Electron affinity, minimum direct gap and ionisation energy of films that contain gallium

This page collects the calculated electron affinity, minimum direct gap and ionisation energy of 12 films that contain gallium, obtained with LDA in SIESTA. The geometries used here were relaxed with PBEsol beforehand.

| crystal | crystal structure | film | electron affinity (eV) | minimum direct gap (eV) | ionisation energy (eV) |
|---|---|---|---|---|---|
| Al2GaIn2As5(11-20) | R3m | 6.2 Å | 4.934 | 0.50 | 5.267 |
| Ga4InP5(11-20) | R3m | 5.9 Å | 5.043 | 0.54 | 5.410 |
| AlGa2As3(010) | Imm2 | 6.0 Å | 5.117 | 0.68 | 5.334 |
| GaInP2(11-20) | P3m1 | 6.0 Å | 4.568 | 1.30 | 5.575 |
| Ga2SeS(100) | Pmn2_1 | 7.5 Å | 4.570 | 1.31 | 5.826 |
| AlGaIn2Sb4(11-20) | P3m1 | 4.5 Å | 3.792 | 1.41 | 5.197 |
| MgGaInO4(11-20) | R3m | 5.0 Å | 4.441 | 1.55 | 5.987 |
| InGaZnO4(11-20) | R3m | 8.3 Å | 4.912 | 1.57 | 6.371 |
| GaN(10-10) | wurtzite | 11.0 Å | 4.215 | 1.77 | 5.938 |
| ScGaN2(11-20) | R3m | 9.9 Å | 2.596 | 1.82 | 4.316 |
| Al5GaN6(10-10) | P31m | 4.7 Å | 3.693 | 1.98 | 5.677 |
| LiGaS2(100) | Pmn2_1 | 9.5 Å | 3.804 | 2.50 | 6.170 |

The electron affinity ranges from 2.596 eV for ScGaN2(11-20) to 5.117 eV for AlGa2As3(010). Minimum direct gap and electron affinity mostly run opposite: a larger minimum direct gap usually comes with a smaller electron affinity.

Not all crystals follow this. AlGa2As3(010) has a larger minimum direct gap than Al2GaIn2As5(11-20) (0.68 eV against 0.50 eV) but a larger electron affinity (5.117 eV against 4.934 eV). The electron affinity averages 3.501 eV among the 3 crystals that contain nitrogen and 4.576 eV among the rest.